Work function and density of states near the Fermi level in films with (111) faces

The table lists the work function and density of states near the Fermi level of 10 films with (111) faces, calculated with PBEsol in VASP.

| crystal | crystal structure | film | work function (eV) | DOS within 0.2 eV of the Fermi level (states/eV per atom) |
|---|---|---|---|---|
| Pt(111) | fcc | 15.9 Å | 5.801 | 1.876 |
| Fe(111) | fcc | 7.9 Å | 5.358 | 1.409 |
| Pd(111) | fcc | 13.4 Å | 5.352 | 2.196 |
| ScTiIr6(111) | – | 9 Å, Ti at the surface | 5.014 | 1.158 |
| GdScPt6(111) | – | 9 Å, Sc at the surface | 4.902 | 0.971 |
| Sn(111) | diamond | 15.1 Å, H-capped | 4.504 | 0.030 |
| Cr(111) | – | 11 Å, Cr at the surface | 4.196 | 1.013 |
| Be2B(111) | antifluorite | 7.9 Å | 4.167 | 0.173 |
| Nb(111) | bcc | 6.6 Å | 3.690 | 0.987 |
| LaIn3(111) | Cu3Au type | 5.4 Å | 3.458 | 0.537 |

The work function is largest for Pt(111), at 5.801 eV, and smallest for LaIn3(111), at 3.458 eV. Where the density of states near the Fermi level is higher, the work function is mostly larger too. Nb(111) departs from this tendency: its density of states near the Fermi level is higher than that of Sn(111) (0.987 states/eV per atom against 0.030 states/eV per atom), yet its work function is smaller (3.690 eV against 4.504 eV). GdScPt6(111) and Nb(111) differ little in density of states near the Fermi level, 0.971 states/eV per atom compared with 0.987 states/eV per atom, but considerably in work function, 4.902 eV compared with 3.690 eV.